Formation energy and volume per atom for a set of crystals of space group I-42m

In this example we computed the formation energy and volume per atom of 18 crystals of space group I-42m. Every calculation used MACE-MPA-0 and was run in MACE.

```
crystal     formation energy (eV/atom)  volume per atom (Å³)
ScAl2BiO6                      −2.7043                10.377
ZrTi3O8                        −3.1697                10.809
ZrHf2TiO8                      −3.5145                11.223
Hf3SnO8                        −3.1773                11.441
Zr3TiO8                        −3.4162                11.548
Zr3HfO8                        −3.5369                11.656
KScZr2O6                       −3.1395                13.349
CsYSn2O6                       −2.0392                14.010
W3P                            −0.1444                14.646
LaSn2O6                        −2.0228                14.816
TiCu4S4                        −0.6146                17.550
NiCu2SnS4                      −0.3267                19.199
Cs3TaO8                        −1.6153                19.978
FeCu2SnS4                      −0.3413                20.124
Zr3TiS8                        −1.2335                20.751
Ga4Sb3As                       −0.1933                28.234
Ga4GeSb2Te                     −0.1651                28.608
Mn2InAgTe4                     −0.2501                33.732
```

Of all the crystals, W3P had the highest formation energy (−0.1444 eV/atom), while Zr3HfO8 had the lowest (−3.5369 eV/atom). Next we compared the volume per atom with the formation energy. Crystals with a larger volume per atom mostly had a higher formation energy as well, though not in every case. The trend did not hold for every pair. Zr3TiS8 had the larger volume per atom (20.751 Å³ against 14.646 Å³), yet its formation energy (−1.2335 eV/atom) was lower than that of W3P (−0.1444 eV/atom).